Calculated Debye temperature and band gap of crystals of space group P6_3mc that contain sulfur

In the table, 8 crystals of space group P6_3mc that contain sulfur are listed together with their Debye temperature and band gap, obtained from PBEsol calculations performed in VASP 6.6.1.

| crystal | elastic Debye temperature (K) | band gap (eV) |
|---|---|---|
| Hg2SeS | 152.9 | 0.000 |
| HgS | 164.5 | 0.000 |
| MgHgS2 | 209.7 | 0.709 |
| LiCSN | 238.2 | 4.164 |
| BeHgS2 | 275.6 | 0.758 |
| MgS | 350.6 | 3.325 |
| ZnS | 355.6 | 2.122 |
| ZnBeS2 | 468.0 | 2.707 |

In general, the band gap is larger where the Debye temperature is higher. This does not hold for ZnS compared with LiCSN. With a higher Debye temperature, 355.6 K versus 238.2 K, ZnS nonetheless has a smaller band gap, 2.122 eV versus 4.164 eV.

Measured band gaps are usually larger than those calculated with PBEsol.